# Crystals of space group P-3m1 that contain sulfur, density, net spin moment per atom, degree of spin polarisation near the Fermi level and lattice parameter a

This table lists the density, net spin moment per atom, degree of spin polarisation near the Fermi level and lattice parameter a of 7 crystals of space group P-3m1 that contain sulfur, which I calculated with rVV10 in the unnamed code.

```
crystal	density (g/cm³)	net moment per atom (μB)	degree of spin polarisation (%)	a (Å)
Ga2Fe2S5	3.9	0.8	63	3.650
MnGa2S4	3.6	0.7	44	3.740
CrS2	3.6	0.7	84	3.372
CrGa2S4	3.6	0.5	49	3.721
ReSnSe2S2	6.5	0.1	59	3.669
Ga2CoS4	3.9	0.1	100	3.641
ReSn2S6	5.2	0.1	52	3.636
```

The degree of spin polarisation near the Fermi level ranges from 44 % for MnGa2S4 up to 100 % for Ga2CoS4. The degree of spin polarisation near the Fermi level and the lattice parameter a tend to run against each other: where the degree of spin polarisation near the Fermi level is higher, the lattice parameter a is mostly smaller. This does not hold for Ga2Fe2S5 and ReSn2S6: Ga2Fe2S5 has the higher degree of spin polarisation near the Fermi level of the two, 63 % against 52 %, and still the larger lattice parameter a, 3.650 Å against 3.636 Å.